Minimum direct gaps across crystals that contain tin

We calculated the minimum direct gaps of 14 crystals that contain tin with r2SCAN, using VASP, and collected the results in the table below. Before the calculations, each structure was relaxed with PBEsol. The mean atomic mass is set by the formula alone, not by the calculations.

```
crystal             mean atomic mass (u)  minimum direct gap (eV)
Sr2HfSnO6 (I4/m)                      57                      5.0
Ba2ZrSnO6 (Fm-3m)                     58                      4.9
Ca2SnO4 (Pbam)                        38                      3.4
ZrSnPb2O6 (Fm-3m)                     72                      3.0
HfSnPb2O6 (P4/mmm)                    81                      3.0
ZrTi2SnO8 (P-4m2)                     36                      3.0
ZrSnPb2O6 (P4/mmm)                    72                      2.9
SnO2 (Fd-3m)                          50                      2.5
Zr2HfSnS8 (I-4)                       61                      1.5
BaAl2SnO6 (I-42m)                     41                      1.3
CaCo2SnO6 (R32)                       37                      0.9
Sc2ZnSnO6 (P-6m2)                     37                      0.8
TiFe2Sn (Heusler)                     70                      0.4
Ge2SnTe2Se (Cm)                      100                      0.3
```

Sr2HfSnO6 has the largest minimum direct gap in the table, at 5.0 eV. Ge2SnTe2Se has the smallest minimum direct gap, at 0.3 eV. The minimum direct gap does not follow the mean atomic mass in any clear way. The 11 crystals that contain oxygen have a mean minimum direct gap of 2.8 eV, the rest one of 0.7 eV.